**The maximum atomic spin moments of crystals that contain oxygen**

For this report I calculated the maximum atomic spin moments of 9 crystals that contain oxygen with PBEsol, using CP2K, and the results are collected in the table. Before these calculations, I had relaxed the crystal structures with r2SCAN. Unlike the other columns, the mean atomic mass comes from the formula and not from the calculations.

| crystal | max. spin moment of an atom (μB) | mean atomic mass (u) |
|---|---|---|
| Mn3MoO6 (R-3) | 4.768 | 36 |
| RuGe3O8 (Immm) | 1.417 | 37 |
| TiVO4 (Pnc2) | 1.115 | 27 |
| VO2 (I4/mmm) | 1.099 | 28 |
| BaSrCo2O6 (P-6m2) | 0.804 | 44 |
| Ba3Ru2O7 (I4/mmm) | 0.000 | 61 |
| Sr2RuSnO6 (P4/mmm) | 0.000 | 49 |
| KLaRu2O6 (P4/mmm) | 0.000 | 48 |
| Ba2ZrRuO6 (P4/mmm) | 0.000 | 56 |

I split the table into the 5 crystals that contain ruthenium and the rest. The first group has a mean maximum atomic spin moment of 0.283 μB, the second one of 1.946 μB. Crystals with a higher mean atomic mass mostly have a smaller maximum atomic spin moment, though this is a tendency and not a strict rule. For Mn3MoO6 and TiVO4, the relation is reversed. The mean atomic mass of Mn3MoO6 is higher (36 u against 27 u), but its maximum atomic spin moment is larger (4.768 μB against 1.115 μB).